## Crystals of space group P4/mmm: c-axis product of resistivity and mean free path and phonon-limited resistivity at 300 K

For 8 crystals of space group P4/mmm, c-axis product of resistivity and mean free path and phonon-limited resistivity at 300 K were computed with r2SCAN, using the unnamed code, and are collected below. The column for mean atomic mass is fixed by each formula and was not calculated.

| crystal | c-axis product of resistivity and mean free path (×10⁻¹⁶ Ω m²) | mean atomic mass (u) | resistivity from phonons at 300 K (μΩ cm) |
|---|---|---|---|
| Ti2AlCu | 21.904 | 46.6 | 33.79 |
| Ti3AlCu2 | 22.190 | 49.6 | 33.43 |
| Ti3Rh2Mo | 19.938 | 74.2 | 29.02 |
| ZrTaC2 | 9.250 | 74.0 | 20.51 |
| NiAuSn4 | 11.450 | 121.8 | 14.17 |
| Al2NiRu | 17.967 | 53.4 | 8.68 |
| IrW | 10.168 | 188.0 | 7.68 |
| CuPt | 9.035 | 129.3 | 5.97 |

At the top of the range sits Ti2AlCu, with a phonon-limited resistivity at 300 K of 33.79 μΩ cm. CuPt is at the bottom with 5.97 μΩ cm. Crystals with a higher phonon-limited resistivity at 300 K tend to have a larger c-axis product of resistivity and mean free path as well, though not in every case.

Compared with Al2NiRu, ZrTaC2 has a higher phonon-limited resistivity at 300 K, 20.51 μΩ cm against 8.68 μΩ cm, and nevertheless a smaller c-axis product of resistivity and mean free path, 9.250 ×10⁻¹⁶ Ω m² against 17.967 ×10⁻¹⁶ Ω m². The 3 crystals that contain titanium have a mean phonon-limited resistivity at 300 K of 32.08 μΩ cm, against 11.40 μΩ cm for the rest.